Calculated transverse speed of sound, formation energy, maximum zone-centre phonon frequency without LO shift and lattice parameter a for crystals of space group P4/nmm that contain selenium

This brief collects calculated values of transverse speed of sound, formation energy, maximum zone-centre phonon frequency without LO shift and lattice parameter a for 9 crystals of space group P4/nmm that contain selenium. All calculations were done with PBEsol in VASP 6.6.1.

| crystal | transverse speed of sound (km/s) | formation energy (eV/atom) | max. phonon at Γ, no LO shift (cm⁻¹) | a (Å) |
|---|---|---|---|---|
| KLiSe | 2.4 | −1.2209 | 370.16 | 4.4581 |
| RbLiSe | 2.0 | −1.2004 | 357.61 | 4.5618 |
| CsLiSe | 1.7 | −1.2107 | 346.56 | 4.6306 |
| ZrSiSe | 3.7 | −1.1803 | 337.01 | 3.6056 |
| HfSiSe | 3.1 | −1.0909 | 335.28 | 3.5838 |
| HfSnSe | 2.4 | −0.7587 | 226.68 | 3.9120 |
| HfGeSe | 2.8 | −1.0262 | 219.77 | 3.6680 |
| KNaSe | 2.1 | −1.0417 | 194.86 | 5.0825 |
| NaCuSe | 2.1 | −0.5916 | 188.33 | 4.0278 |

- On the whole, the transverse speed of sound and the lattice parameter a move in opposite directions: a higher transverse speed of sound mostly goes with a smaller lattice parameter a.
- The trend does not hold for KNaSe and RbLiSe. Although KNaSe has a higher transverse speed of sound (2.1 km/s versus 2.0 km/s), its lattice parameter a is larger, at 5.0825 Å compared with 4.5618 Å.
- Along the group series HfSiSe 3.1 km/s, HfGeSe 2.8 km/s, HfSnSe 2.4 km/s, the transverse speed of sound decreases without a break.